# Computed values of volume per atom and minimum direct gap for crystals of space group P4/mmm

VASP calculations with rSCAN provided the volume per atom and minimum direct gap of the 10 crystals of space group P4/mmm in the table.

<table>
<tr><th>crystal</th><th>volume per atom (Å³)</th><th>minimum direct gap (eV)</th></tr>
<tr><td>Pb2SeS</td><td>27.85</td><td>0.5</td></tr>
<tr><td>BaSrZr2O6</td><td>14.53</td><td>3.8</td></tr>
<tr><td>Ba2SrHf3O9</td><td>14.18</td><td>4.5</td></tr>
<tr><td>Ba2ScNbO6</td><td>14.15</td><td>0.9</td></tr>
<tr><td>Ba2ScTaO6</td><td>14.00</td><td>1.6</td></tr>
<tr><td>ZrHf2Pb3O9</td><td>13.99</td><td>2.9</td></tr>
<tr><td>Ba2SrSn3O9</td><td>13.81</td><td>2.3</td></tr>
<tr><td>Ba2GeSnO6</td><td>13.06</td><td>1.1</td></tr>
<tr><td>ZrTi2Pb3O9</td><td>12.86</td><td>1.9</td></tr>
<tr><td>SrTi2PbO6</td><td>12.01</td><td>2.4</td></tr>
</table>

The values show no systematic dependence of the minimum direct gap on the volume per atom.